Crystals that contain barium: mean nearest-neighbour distance, elastic constant C11 and density

This entry recorded the mean nearest-neighbour distance, elastic constant C11 and density of 9 crystals that contain barium. All values were calculated at the CHGNet 0.3.0 level with the chgnet package.

| crystal | mean nearest-neighbour distance (Å) | C11 (GPa) | density (g/cm³) |
|---|---|---|---|
| BaIn2As2 (P6_3/mmc) | 2.904 | 32.2 | 5.39 |
| Ba2NbFeO6 (P4/mmm) | 2.180 | 247.8 | 6.15 |
| BaTaO3 (cubic perovskite) | 2.237 | 224.0 | 8.62 |
| BaCd2Sb2 (P-3m1) | 3.078 | 24.5 | 5.97 |
| BaSnO3 (cubic perovskite) | 2.267 | 209.6 | 6.87 |
| BaCd2As2 (P-3m1) | 2.908 | 40.1 | 5.89 |
| BaCoCO2 (P4/mmm) | 2.138 | 193.7 | 6.07 |
| BaCd2P2 (P-3m1) | 2.812 | 54.3 | 5.34 |
| BaZrO3 (cubic perovskite) | 2.304 | 282.1 | 5.96 |

Crystals with a larger mean nearest-neighbour distance tended to have a lower elastic constant C11. The tendency did not hold for BaZrO3 and BaCoCO2. With a larger mean nearest-neighbour distance (2.304 Å against 2.138 Å), BaZrO3 nevertheless had the higher elastic constant C11 of the two (282.1 GPa against 193.7 GPa). The series BaCd2P2 54.3 GPa, BaCd2As2 40.1 GPa, BaCd2Sb2 24.5 GPa showed the elastic constant C11 decreasing steadily as one element moved down its group. Of the crystals listed, BaZrO3 had the highest elastic constant C11, 282.1 GPa, and BaCd2Sb2 had the lowest elastic constant C11, 24.5 GPa. A mean elastic constant C11 of 231.4 GPa was found for the 5 crystals that contain oxygen, compared with 37.8 GPa for the remainder.